### Calculated maximum shift of a host atom, density of states near the Fermi level and outward shift of the neighbours of point defects in crystals that contain platinum

The table lists the maximum shift of a host atom, density of states near the Fermi level and outward shift of the neighbours of 10 point defects in crystals that contain platinum, all calculated with r2SCAN in the unnamed code.

```json
[
  {"crystal": "Pt4Si3Ge", "crystal structure": "Pm", "defect": "Si-on-Pt antisite (site 4 of 4), cell of 32 atoms", "max. shift of a host atom (Å)": 0.222, "DOS within 0.4 eV of the Fermi level (states/eV per atom)": 0.277, "mean outward shift of neighbours (Å)": 0.00},
  {"crystal": "Sc2MnPt9", "crystal structure": "P4/mmm", "defect": "Pt vacancy (site 4 of 4), cell of 23 atoms", "max. shift of a host atom (Å)": 0.093, "DOS within 0.4 eV of the Fermi level (states/eV per atom)": 0.653, "mean outward shift of neighbours (Å)": -0.03},
  {"crystal": "Pt2SiGe", "crystal structure": "Pm", "defect": "Si-on-Ge antisite (site 2 of 4), cell of 32 atoms", "max. shift of a host atom (Å)": 0.111, "DOS within 0.4 eV of the Fermi level (states/eV per atom)": 0.246, "mean outward shift of neighbours (Å)": -0.05},
  {"crystal": "Ti2Al2Cu2PtIr", "crystal structure": "P-4m2", "defect": "Pt vacancy, cell of 31 atoms", "max. shift of a host atom (Å)": 0.090, "DOS within 0.4 eV of the Fermi level (states/eV per atom)": 0.559, "mean outward shift of neighbours (Å)": -0.07},
  {"crystal": "Pt", "crystal structure": "fcc", "defect": "Pt vacancy, cell of 26 atoms", "max. shift of a host atom (Å)": 0.065, "DOS within 0.4 eV of the Fermi level (states/eV per atom)": 1.382, "mean outward shift of neighbours (Å)": -0.07},
  {"crystal": "Zn3Al2Pt3", "crystal structure": "Pm", "defect": "Pt-on-Al antisite (13-fold site), cell of 32 atoms", "max. shift of a host atom (Å)": 0.294, "DOS within 0.4 eV of the Fermi level (states/eV per atom)": 0.297, "mean outward shift of neighbours (Å)": 0.02},
  {"crystal": "Zr2PtIr3Si4", "crystal structure": "P-4m2", "defect": "Zr-on-Ir antisite (4-fold site), cell of 40 atoms", "max. shift of a host atom (Å)": 0.214, "DOS within 0.4 eV of the Fermi level (states/eV per atom)": 0.336, "mean outward shift of neighbours (Å)": 0.21},
  {"crystal": "SrPtSb", "crystal structure": "P-6m2", "defect": "Sb-on-Pt antisite, +0.75% biaxial strain in the (0001) plane, cell of 24 atoms", "max. shift of a host atom (Å)": 0.730, "DOS within 0.4 eV of the Fermi level (states/eV per atom)": 0.396, "mean outward shift of neighbours (Å)": 0.09},
  {"crystal": "PtRu2", "crystal structure": "Immm", "defect": "Pt-on-Ru antisite, cell of 27 atoms", "max. shift of a host atom (Å)": 0.048, "DOS within 0.4 eV of the Fermi level (states/eV per atom)": 0.860, "mean outward shift of neighbours (Å)": 0.03},
  {"crystal": "ZrPt3Si4", "crystal structure": "Pm", "defect": "Zr vacancy, cell of 31 atoms", "max. shift of a host atom (Å)": 0.444, "DOS within 0.4 eV of the Fermi level (states/eV per atom)": 0.390, "mean outward shift of neighbours (Å)": -0.16}
]
```

The largest outward shift of the neighbours belongs to the Zr-on-Ir antisite in Zr2PtIr3Si4 (0.21 Å), the smallest outward shift of the neighbours to the Zr vacancy in ZrPt3Si4 (−0.16 Å). Knowing the maximum shift of a host atom of a crystal here says little about its outward shift of the neighbours.